The surface energy and work function given here for 10 films that contain tin were obtained by calculation, with PBE as the method and SIESTA 5.4.2 as the code.

| crystal | crystal structure | film | surface energy (J/m²) | work function (eV) |
|---|---|---|---|---|
| ZrHfNi2Sn2(11-20) | R3m | 8.7 Å | 2.007 | 3.793 |
| ScTaPd2Sn2(11-20) | R3m | 8.9 Å | 1.617 | 3.966 |
| HfSnO4(100) | Cmmm | 3.4 Å | 1.482 | 5.972 |
| Ti2SiSn(100) | Pmn2_1 | 7.6 Å | 1.413 | 3.817 |
| LiAuSn(10-10) | P6_3/mmc | 16.4 Å | 0.973 | 4.430 |
| CuAuSn2(001) | Pnnm | 4.4 Å | 0.796 | 4.223 |
| CuAuSnBi(11-20) | P3m1 | 6.7 Å | 0.692 | 4.269 |
| Ba4CdHgSn2(10-10) | R-3m | 3.5 Å | 0.687 | 1.523 |
| NaSn2As2(11-20) | R-3m | 6.1 Å | 0.589 | 4.220 |
| Sr2SnBiP2(110) | P4mm | 6.3 Å | 0.375 | 3.568 |

The values for work function and surface energy appear unrelated in this table. Looking at the surface energy column, ZrHfNi2Sn2(11-20) stands at the top with 2.007 J/m², whereas Sr2SnBiP2(110), at 0.375 J/m², has the lowest surface energy of the table.